**Volume per atom and formation energy across crystals of space group R3m that contain oxygen**

I ran SevenNet-0 calculations in SevenNet on 7 crystals of space group R3m that contain oxygen, and the table below collects their volume per atom and formation energy.

```
crystal    volume per atom (Å³)  formation energy (eV/atom)
AlBiO3                    11.46                     -2.1124
NaNbO3                    13.07                     -2.4336
NaHO                      10.54                     -1.3168
InGaZnO4                  12.16                     -1.6776
Sr2ZrHfO6                 14.54                     -3.3124
HfSnPb2O6                 14.39                     -2.0286
LaScSb2O6                 18.54                     -2.3877
```

Of all entries, LaScSb2O6 shows the largest volume per atom, 18.54 Å³. At the other end is NaHO, with 10.54 Å³. On the whole, a higher formation energy mostly comes with a smaller volume per atom here. I note an exception in InGaZnO4 and AlBiO3. The formation energy is -1.6776 eV/atom for InGaZnO4 and -2.1124 eV/atom for AlBiO3, and the volume per atom is 12.16 Å³ and 11.46 Å³, so the volume per atom of InGaZnO4 is larger.